### Computed distance to the site's neighbours and maximum gap near the Fermi level for point defects in crystals that contain tellurium

This table holds distance to the site's neighbours and maximum gap near the Fermi level for 18 point defects in crystals that contain tellurium. The calculations used PBE as implemented in the unnamed plane-wave code.

```
crystal,crystal structure,defect,mean distance to neighbours (Å),max. gap near the Fermi level (eV)
SnPbTeS,R3m,"I-doped, cell of 28 atoms",3.398,0.31
CdHg4TeSe4,Imm2,"Sb-doped, cell of 30 atoms",2.814,0.32
Bi2Sb2As2Te7Se2,–,"I-doped, sheet, cell of 30 atoms",3.325,0.35
ZnHg2Te3,C2,"Ag-doped, cell of 24 atoms",2.731,0.43
NbWTe4,–,"Sb-doped, sheet, cell of 36 atoms",2.801,0.46
Sr2NiTeO6,I4/m,"Ca-doped, cell of 50 atoms",2.663,0.48
MgZn2HgTe4,P-4m2,"Cu-doped, cell of 32 atoms",2.612,0.59
TeSe5,P1,"P-doped, cell of 30 atoms",2.302,0.60
GaInHgTe4,I-4,"Cd-doped, cell of 35 atoms",2.855,0.62
TlBiTe2,R-3m,"Ca-doped, cell of 28 atoms",3.304,0.65
Sb2Te3,–,"3.7% P, sheet",2.644,0.69
Zn2TeSe,P-4m2,"Cl-doped, cell of 32 atoms",2.691,0.76
Mg2ZnCdTe4,P1,"Sb-doped, cell of 32 atoms",3.080,0.83
B2Te5,I4/m,"Zn-doped, cell of 28 atoms",2.626,0.86
ZnTe,zinc blende,12.5% Al,2.729,0.90
WTeSe,–,"Cl-doped, sheet, cell of 36 atoms",2.486,1.28
CaTe,rock salt,"S-doped, cell of 32 atoms",3.018,1.57
Mg4Te3S,P3m1,"Cl-doped, cell of 32 atoms",2.879,1.76
```

- I-doped SnPbTeS has the largest distance to the site's neighbours, at 3.398 Å. P-doped TeSe5 has the smallest distance to the site's neighbours, at 2.302 Å.
- We see no clear link between the distance to the site's neighbours and the maximum gap near the Fermi level here.
- Cd-doped GaInHgTe4 and Cl-doped Mg4Te3S have nearly the same distance to the site's neighbours (2.855 Å and 2.879 Å). Their maximum gap near the Fermi level differs clearly: 0.62 eV against 1.76 eV.